## Mean nearest-neighbour distance and surface energy for a set of films that contain rhodium

This table holds calculated values of the mean nearest-neighbour distance and surface energy for 8 films that contain rhodium. All calculations used MACE-MPA-0 and were run in MACE.

```json
[
  {"crystal": "PtRhO4(010)", "crystal structure": "Cmmm", "film": "6.5 Å", "mean nearest-neighbour distance (Å)": 1.97, "surface energy (J/m²)": 0.68},
  {"crystal": "Co2RhRu(110)", "crystal structure": "P4/mmm", "film": "5.6 Å", "mean nearest-neighbour distance (Å)": 2.52, "surface energy (J/m²)": 2.45},
  {"crystal": "Ni2Rh3(100)", "crystal structure": "C2/m", "film": "7.5 Å", "mean nearest-neighbour distance (Å)": 2.56, "surface energy (J/m²)": 2.08},
  {"crystal": "AlRh(110)", "crystal structure": "CsCl type", "film": "8.5 Å", "mean nearest-neighbour distance (Å)": 2.56, "surface energy (J/m²)": 1.86},
  {"crystal": "FeRh2Sb(100)", "crystal structure": "I4/mmm", "film": "6.1 Å", "mean nearest-neighbour distance (Å)": 2.69, "surface energy (J/m²)": 1.46},
  {"crystal": "ScRh(110)", "crystal structure": "CsCl type", "film": "9.0 Å", "mean nearest-neighbour distance (Å)": 2.74, "surface energy (J/m²)": 1.51},
  {"crystal": "Nb2GaRh(110)", "crystal structure": "Pmmm", "film": "11.6 Å", "mean nearest-neighbour distance (Å)": 2.75, "surface energy (J/m²)": 1.78},
  {"crystal": "InRh(110)", "crystal structure": "CsCl type", "film": "13.5 Å", "mean nearest-neighbour distance (Å)": 2.76, "surface energy (J/m²)": 1.08}
]
```

The largest mean nearest-neighbour distance belongs to InRh(110), at 2.76 Å. The smallest belongs to PtRhO4(010), at 1.97 Å. We see no clear connection between the surface energy and the mean nearest-neighbour distance among these crystals.